We calculated the Fermi velocity and density of 9 crystals that contain copper with PBE, using CP2K, and the results are collected in the table.

| crystal | mean Fermi velocity (×10⁵ m/s) | density (g/cm³) |
|---|---|---|
| Al3Cu (Cu3Au type) | 12.434 | 3.96 |
| Al3Cu (C2/m) | 10.975 | 3.96 |
| Al2Cu (P4/mmm) | 10.079 | 3.97 |
| Al2CuRh (P4mm) | 4.813 | 6.49 |
| CuAgO (half-Heusler) | 1.239 | 7.41 |
| TaAlCu2 (P4mm) | 5.880 | 9.73 |
| AlCuPt (half-Heusler) | 8.759 | 9.86 |
| GaNiCuPt (F-43m) | 5.252 | 12.06 |
| TaCu2Ru (P4/mmm) | 3.566 | 12.13 |

If we compare the Fermi velocity with the density, the one generally rises as the other falls, though not in every case. AlCuPt does not fit this tendency: its Fermi velocity is higher than that of Al2CuRh (8.759 ×10⁵ m/s against 4.813 ×10⁵ m/s), yet its density is higher (9.86 g/cm³ against 6.49 g/cm³). Likewise, when we compare GaNiCuPt with CuAgO, GaNiCuPt has the higher Fermi velocity of the two, at 5.252 ×10⁵ m/s versus 1.239 ×10⁵ m/s, whereas its density, 12.06 g/cm³, is higher than that of CuAgO, which is 7.41 g/cm³. Among the crystals, 6 contain aluminium. Their mean density is 6.33 g/cm³, whereas that of the others is 10.53 g/cm³.